For 9 point defects in crystals that contain nitrogen I ran r2SCAN calculations in VASP. The table shows the resulting distance to the site's neighbours, change in volume per atom and density of states near the Fermi level.

\begin{tabular}{lrrrrr}
\hline
crystal & crystal structure & defect & mean distance to neighbours (Å) & change in volume (\%) & DOS within 0.4 eV of the Fermi level (states/eV per atom) \\
\hline
YSc2N3 & P-3m1 & Zr-doped, cell of 24 atoms & 2.2679 & 0.1 & 0.09 \\
ZrTiCN & P4mm & 12.5\% V & 2.2105 & -2.3 & 0.28 \\
Hf2TiCN2 & P3m1 & P-doped, cell of 24 atoms & 2.3975 & 4.0 & 0.29 \\
Zr3HfN4 & Cmmm & Nb-doped, cell of 32 atoms & 2.2991 & -0.4 & 0.32 \\
Sc3InN2 & P6\_3/mmc & 25\% P & 2.5202 & 8.5 & 0.32 \\
Zr2HfN3 & Immm & 16.7\% O & 2.3573 & 0.3 & 0.33 \\
W4MoN5 & Amm2 & 25\% Zr & 2.2790 & 3.3 & 0.41 \\
TaNbN & P31m & As-doped, cell of 27 atoms & 2.3961 & 4.8 & 0.41 \\
Ti2NbVN4 & Pmmm & 25\% H & 2.1410 & -2.0 & 0.53 \\
\hline
\end{tabular}

Crystals with a larger change in volume per atom mostly have a larger distance to the site's neighbours as well, though not in every case. It doesn't hold for every pair. For Zr-doped YSc2N3 I get a change in volume per atom of 0.1 % and a distance to the site's neighbours of 2.2679 Å, for Nb-doped Zr3HfN4 a change in volume per atom of -0.4 % and a distance to the site's neighbours of 2.2991 Å, so Zr-doped YSc2N3 has the larger change in volume per atom but its distance to the site's neighbours is smaller. Taking only the 3 crystals that contain zirconium, the average change in volume per atom is -0.8 %. The remaining crystals average 3.1 %.